Mean nearest-neighbour distance and formation energy of crystals of four elements

We have now calculated the mean nearest-neighbour distance and formation energy for 10 crystals of four elements, using PBEsol in VASP, and the results are collected in the table.

| crystal | structure | mean nearest-neighbour distance (Å) | formation energy (eV/atom) |
|---|---|---|---|
| Co3NiRuSi10 | Imm2 | 2.31 | -0.519 |
| CoPdRuSi6 | I4mm | 2.36 | -0.418 |
| Zn2GaInNi4 | Pmmm | 2.49 | -0.255 |
| Ti2AlNiCu12 | Fmm2 | 2.51 | -0.064 |
| Sr2TiI2N2 | I4/mmm | 2.52 | -1.481 |
| Zn5HgTe5Se | P3m1 | 2.60 | -0.364 |
| In4SbAs2P | Amm2 | 2.62 | -0.134 |
| KLaZr2Se6 | P4/mmm | 2.78 | -1.344 |
| Cs2AgBiCl6 | P4/mmm | 2.83 | -1.329 |
| Al2GaIn5Sb8 | Cm | 2.92 | 0.009 |

The formation energy ranges from -1.481 eV/atom for Sr2TiI2N2 up to 0.009 eV/atom for Al2GaIn5Sb8. The formation energy and the mean nearest-neighbour distance don't seem to be connected in any clear way here. If we take only the 3 crystals that contain indium, their mean formation energy is -0.127 eV/atom, while the rest of the table averages -0.788 eV/atom.